For 21 films that contain oxygen we calculated the surface energy, work function and density of states near the Fermi level with r2SCAN in VASP, and the results are gathered in the table below.

```
crystal,crystal structure,film,surface energy (J/m²),work function (eV),DOS within 0.2 eV of the Fermi level (states/eV per atom)
Sr2CrO4(001),I4/mmm,12.6 Å,0.701,3.1,0.453
Ba2IrO4(100),I4/mmm,8.0 Å,0.979,3.1,0.747
ZrO(10-11),P-62m,10.4 Å,1.672,3.1,0.205
Sc2CO(10-10),R-3m,3.7 Å,2.360,3.3,0.569
Ti6NO2(11-20),P-31m,7.7 Å,2.771,3.5,1.224
ScWO4(010),Cmmm,3.5 Å,1.048,3.6,0.527
TiNbO4(100),I-4m2,3.9 Å,0.714,3.9,0.401
Ba2Cu3O5(100),Cmmm,7.9 Å,0.728,4.0,0.744
TaMoO4(100),Cmmm,10.4 Å,1.031,4.2,0.453
AlWO4(001),P2_1/c,10.0 Å,1.440,4.2,0.410
Sr2Cu3O5(100),Cmmm,3.9 Å,1.100,4.3,0.455
MoGeO2(11-20),R-3m,5.6 Å,0.940,4.3,0.264
TiWO4(100),I-4m2,5.8 Å,1.412,4.5,0.462
CrAg2O2(10-10),P-3m1,5.0 Å,1.204,4.7,0.297
HfWO4(010),Cmmm,3.5 Å,1.301,4.8,0.388
Cd5HgO6(010),C2/m,15.0 Å,1.500,4.8,0.143
IrO2(101),rutile,10.3 Å,1.969,5.4,0.511
CuO(101),P4_2/mmc,10.1 Å,0.810,5.5,0.578
AuO(001),C2/c,7.7 Å,1.192,5.9,0.738
NbWO4(100),Cmmm,3.5 Å,1.471,6.0,0.542
RuO3(11-20),P6_322,4.7 Å,0.753,6.7,0.654
```

Although the work function of IrO2(101) (5.4 eV) is almost equal to that of CuO(101) (5.5 eV), the two crystals differ markedly in surface energy: 1.969 J/m² against 0.810 J/m². In this table the work function and the surface energy show no clear relation to each other.